### Computed basal-plane phonon-limited resistivity at 300 K, Poisson's ratio and mean nearest-neighbour distance: crystals of space group P-6m2 that contain carbon

Each row of the table below is one of 16 crystals of space group P-6m2 that contain carbon. The columns give the basal-plane phonon-limited resistivity at 300 K, Poisson's ratio and mean nearest-neighbour distance, which we calculated with r2SCAN in the unnamed code.

| crystal | basal-plane phonon-limited resistivity at 300 K (μΩ cm) | Poisson's ratio | mean nearest-neighbour distance (Å) |
|---|---|---|---|
| ZrVC2 | 62.1 | 0.335 | 2.13 |
| Nb2SiC | 50.4 | 0.343 | 2.37 |
| ZrWC2 | 33.7 | 0.279 | 2.22 |
| Mo2GeC | 32.5 | 0.254 | 2.31 |
| Mo2SiC | 29.6 | 0.259 | 2.29 |
| W2SiC | 29.1 | 0.248 | 2.30 |
| TaMoC2 | 29.1 | 0.260 | 2.21 |
| Mo2AlC | 21.4 | 0.266 | 2.32 |
| TaW2C3 | 20.4 | 0.232 | 2.20 |
| TiNbAlC | 19.2 | 0.207 | 2.32 |
| NbAlWC | 17.3 | 0.239 | 2.31 |
| Ta2NbCN2 | 17.2 | 0.230 | 2.23 |
| NbW2CN2 | 16.4 | 0.230 | 2.19 |
| TaNb2CN2 | 14.5 | 0.238 | 2.22 |
| NbMo2CN2 | 14.5 | 0.225 | 2.19 |
| Nb2VCN2 | 13.5 | 0.244 | 2.16 |

The basal-plane phonon-limited resistivity at 300 K was highest for ZrVC2 at 62.1 μΩ cm and lowest for Nb2VCN2 at 13.5 μΩ cm. Next we compared the basal-plane phonon-limited resistivity at 300 K with the Poisson's ratio. Crystals with a higher basal-plane phonon-limited resistivity at 300 K mostly had a higher Poisson's ratio as well, though not in every case. The trend breaks for TiNbAlC and Nb2VCN2. Although the basal-plane phonon-limited resistivity at 300 K of TiNbAlC is higher (19.2 μΩ cm, compared with 13.5 μΩ cm for Nb2VCN2), the Poisson's ratio of TiNbAlC is lower (0.207, compared with 0.244). We split the table into two groups. The 5 crystals that contain nitrogen had a mean basal-plane phonon-limited resistivity at 300 K of 15.2 μΩ cm, and the rest had a mean of 31.3 μΩ cm.